## The density and formation energy of crystals of three elements

This table gives the density and formation energy of 14 crystals of three elements. The figures were calculated, using SevenNet-0 within SevenNet. The mean atomic mass in the table is not a calculated result. It follows directly from the chemical formula.

```
crystal,structure,mean atomic mass (u),density (g/cm³),formation energy (eV/atom)
Sc3InO6,Cm,35,4.53,-3.023
Cs5RbCl6,P-3m1,80,3.14,-2.031
NbSbO4,Cmmm,46,5.55,-1.922
Si2GeN4,Pm,26,3.90,-0.797
LaGaHg,P-6m2,136,8.83,-0.573
Li2CS3,C2/m,20,1.82,-0.467
LiMnPd2,Heusler,69,7.91,-0.357
MnCuSe2,R-3m,69,6.28,-0.207
NbWC2,R-3m,75,11.37,-0.195
In3Sb2As,P3m1,110,5.37,-0.142
NiMoSi,half-Heusler,61,7.02,-0.134
MnInNi2,Pm-3m,72,8.50,-0.092
CoNiSn,P3m1,79,9.45,-0.055
MnCo2Ni,P3m1,58,9.08,0.056
```

As a general trend, a crystal with a higher density tends to have a higher formation energy too. One case running against this is LaGaHg, whose density (8.83 g/cm³) exceeds that of In3Sb2As (5.37 g/cm³) while its formation energy (-0.573 eV/atom) is lower than that of In3Sb2As (-0.142 eV/atom). If we separate out the 4 crystals that contain nickel, their mean formation energy comes to -0.056 eV/atom, compared with -0.971 eV/atom for the rest.